Each row gives the mean nearest-neighbour distance and density of one of 12 crystals that contain silicon, as calculated with PBE in GPAW.

| crystal | mean nearest-neighbour distance (Å) | density (g/cm³) |
|---|---|---|
| SiSn (Pmm2) | 2.58 | 4.39 |
| WMo3Si8 (Immm) | 2.61 | 7.06 |
| GaCuSi (P-43m) | 2.48 | 5.40 |
| Si2Ge (P3m1) | 2.40 | 3.31 |
| SrCa2MgSi2 (Pmn2_1) | 2.87 | 2.40 |
| Si2GeS6 (C222) | 2.17 | 2.11 |
| Co8Si3Ge5 (R3) | 2.35 | 8.02 |
| Zr2TiMoSi8 (P2) | 2.57 | 5.01 |
| Pd2SiGe (Pmc2_1) | 2.48 | 8.22 |
| BaSi2 (Pnma) | 2.75 | 3.63 |
| Si2Pb3C3 (P3m1) | 2.14 | 7.73 |
| SiGe5N8 (Pm) | 1.83 | 4.78 |

Here mean nearest-neighbour distance and density vary without a clear connection. Nearly equal mean nearest-neighbour distance does not mean nearly equal density. For SiSn and WMo3Si8 the mean nearest-neighbour distance is 2.58 Å and 2.61 Å, the density 4.39 g/cm³ and 7.06 g/cm³. The highest density in the table belongs to Pd2SiGe (8.22 g/cm³), the lowest to Si2GeS6 (2.11 g/cm³).